The following table brings together 16 films that contain carbon, with mean nearest-neighbour distance and surface energy for each, as calculated with PET-MAD-S 1.6 in the program UPET 0.3.1.

```
crystal          crystal structure    film  mean nearest-neighbour distance (Å)  surface energy (J/m²)
Si2C(100)                     Imm2   4.8 Å                                1.908                    1.9
Al2CS(11-20)                   R3m   8.5 Å                                1.970                    1.1
Ge3C(11-20)                   P3m1   5.5 Å                                2.031                    0.7
TaNbC2(11-20)                P-6m2   7.4 Å                                2.091                    2.7
TaNb3V2C6(100)                C2/m   9.2 Å                                2.096                    3.3
Ta2VC3(001)                   Immm   9.1 Å                                2.107                    3.6
MoC(11-20)                 WC type   8.7 Å                                2.111                    3.5
TaNbWC3(110)                  I4mm   8.8 Å                                2.116                    1.2
Ta3V2C5(001)                  Immm  15.3 Å                                2.124                    3.7
Si4Ge3C(010)                    Cm   5.5 Å                                2.136                    1.1
Si2Ge3Sn2C(010)                 Cm   5.8 Å                                2.213                    0.6
GeSn2C(11-20)                 P3m1   3.9 Å                                2.221                    0.5
Sc2CN(110)                  P4/mmm   9.2 Å                                2.226                    1.4
Ti2AlC(10-10)             P6_3/mmc   8.0 Å                                2.232                    2.8
ZrHfC2(11-20)                 R-3m   8.3 Å                                2.247                    3.7
GePb3C2(11-20)                P3m1   7.8 Å                                2.304                    0.7
```

Knowing the surface energy of a crystal here says little about its mean nearest-neighbour distance, as the two do not follow each other in any clear way. A mean surface energy of 0.7 J/m² for the 5 crystals that contain germanium stands against 2.6 J/m² for all the others.